**Calculated maximum shift of a host atom, maximum atomic spin moment and defect formation energy of point defects in crystals that contain sulfur**

We begin with a table of 6 point defects in crystals that contain sulfur and their maximum shift of a host atom, maximum atomic spin moment and defect formation energy. The values come from calculations with PBE, carried out in VASP.

```
crystal   crystal structure                                             defect  max. shift of a host atom (Å)  max. spin moment of an atom (μB)  defect formation energy (eV)
In2Ni3S2               R-3m  Ni-on-In antisite (6-fold site), cell of 28 atoms                            0.0                             0.899                         2.060
PtS2                      –                Pt vacancy, sheet, cell of 35 atoms                            0.1                             0.338                         5.024
AlInS3                  R-3                       In vacancy, cell of 29 atoms                            0.1                             0.336                         4.753
Ce2TeS2               P-3m1                       Te vacancy, cell of 29 atoms                            0.3                             1.062                         3.174
MnS                   I-4m2                   O interstitial, cell of 33 atoms                            0.3                             4.007                        -1.410
BaFe2S4                I4/m                  Ba interstitial, cell of 29 atoms                            1.2                             2.498                        -1.008
```

The defect formation energy of the Pt vacancy in PtS2, 5.024 eV, is the highest in the table, while that of the O interstitial in MnS, -1.410 eV, is the lowest. If we compare the defect formation energy with the maximum atomic spin moment, we see a general tendency for a higher defect formation energy to come with a smaller maximum atomic spin moment. The Pt vacancy in PtS2 and the In vacancy in AlInS3 are one example that goes against this tendency. The Pt vacancy in PtS2 has the higher defect formation energy (5.024 eV against 4.753 eV), but its maximum atomic spin moment is larger: 0.338 μB against 0.336 μB.

Each defect is neutral, and its energy is calculated for an exchange of atoms with the pure elements.